Here we turn to 11 crystals of space group Cm. Their effective electron mass and mean nearest-neighbour distance, as calculated with PBEsol in VASP, are listed in the table that follows.

```json
[
  {"crystal": "AlB3PN3", "electron mass (mₑ)": 0.730, "mean nearest-neighbour distance (Å)": 1.574},
  {"crystal": "YScB4N6", "electron mass (mₑ)": 1.374, "mean nearest-neighbour distance (Å)": 1.675},
  {"crystal": "YScC3N6", "electron mass (mₑ)": 0.881, "mean nearest-neighbour distance (Å)": 1.413},
  {"crystal": "AlGaIn2As3P", "electron mass (mₑ)": 0.040, "mean nearest-neighbour distance (Å)": 2.466},
  {"crystal": "Mg5HgTe6", "electron mass (mₑ)": 0.153, "mean nearest-neighbour distance (Å)": 2.790},
  {"crystal": "Cd3TeSeS", "electron mass (mₑ)": 0.060, "mean nearest-neighbour distance (Å)": 2.595},
  {"crystal": "MgZnTe2", "electron mass (mₑ)": 0.134, "mean nearest-neighbour distance (Å)": 2.673},
  {"crystal": "YAl2Ga4InN8", "electron mass (mₑ)": 0.184, "mean nearest-neighbour distance (Å)": 1.940},
  {"crystal": "Al2GaSbP2", "electron mass (mₑ)": 0.342, "mean nearest-neighbour distance (Å)": 2.409},
  {"crystal": "Al7InN8", "electron mass (mₑ)": 0.299, "mean nearest-neighbour distance (Å)": 1.900},
  {"crystal": "Al2GaIn2N5", "electron mass (mₑ)": 0.157, "mean nearest-neighbour distance (Å)": 1.945}
]
```

The table suggests that the mean nearest-neighbour distance generally runs against the effective electron mass: crystals whose effective electron mass is larger mostly have a mean nearest-neighbour distance that is smaller. The tendency does not hold for Mg5HgTe6 and AlGaIn2As3P. With a larger effective electron mass (0.153 mₑ against 0.040 mₑ), Mg5HgTe6 still has a larger mean nearest-neighbour distance (2.790 Å against 2.466 Å). The crystals Al2GaSbP2 and YAl2Ga4InN8 also go against the tendency. With 0.342 mₑ against 0.184 mₑ, Al2GaSbP2 has the larger effective electron mass of the two, but its mean nearest-neighbour distance (2.409 Å) is larger than the 1.940 Å of YAl2Ga4InN8. Of the crystals in the table, Mg5HgTe6 has the largest mean nearest-neighbour distance, 2.790 Å, and YScC3N6 the smallest, 1.413 Å.